# A look at crystals that contain niobium through their density and formation energy

The table below lists the density and formation energy of 15 crystals that contain niobium, all calculated with PET-OMAD-S in UPET 0.3.1.

| crystal | structure | density (g/cm³) | formation energy (eV/atom) |
|---|---|---|---|
| NbAl6Mo | Cmmm | 4.79 | -0.345 |
| YNbBe2Si2 | P-3m1 | 4.86 | -0.612 |
| Nb3N5 | Cmcm | 5.72 | -0.987 |
| TaNbAl6 | P4/mmm | 5.79 | -0.365 |
| Nb2Cd3SbP3 | R3m | 5.97 | -0.016 |
| ZrNb2B6 | R-3m | 6.72 | -0.895 |
| TaNbSi4 | F222 | 7.44 | -0.615 |
| Nb2VN3 | P-62m | 7.89 | -1.285 |
| Nb3B2 | P4/mbm | 8.01 | -0.693 |
| Nb3BC | Pmc2_1 | 8.36 | -0.519 |
| Nb5VAs2 | P-4m2 | 8.65 | -0.369 |
| Nb6AlPt | Pm-3 | 9.55 | -0.328 |
| Nb3Bi | Pm-3n | 10.82 | -0.032 |
| NbWCN | Pmm2 | 11.97 | -0.748 |
| TaNbIr6 | P-6m2 | 20.30 | -0.659 |

Among these crystals, no consistent link between the density and the formation energy stands out.